The table collects calculated formation energy and mean nearest-neighbour distance for 9 crystals of space group I4/mmm. The method was r2SCAN, and the program VASP 6.6.1.

```
crystal,formation energy (eV/atom),mean nearest-neighbour distance (Å)
Ba4Zr2HfTiO12,-3.6200,2.21
Mg2ZnO3,-2.5482,2.10
Sr2Ti2Bi2OF2,-2.3638,2.45
CdPb3Te4,-0.4635,3.15
BaFe2As2,-0.4528,2.52
NbGe2,-0.2489,2.77
BaC2,-0.1432,1.84
Cu2Pt,-0.1355,2.52
LiCu2N2,0.3653,1.92
```

Of all the crystals listed, LiCu2N2 has the highest formation energy (0.3653 eV/atom) and Ba4Zr2HfTiO12 the lowest (−3.6200 eV/atom). In this table, mean nearest-neighbour distance and formation energy show no clear relation to each other. The 3 crystals that contain oxygen have a mean formation energy of −2.8440 eV/atom, the others one of −0.1798 eV/atom.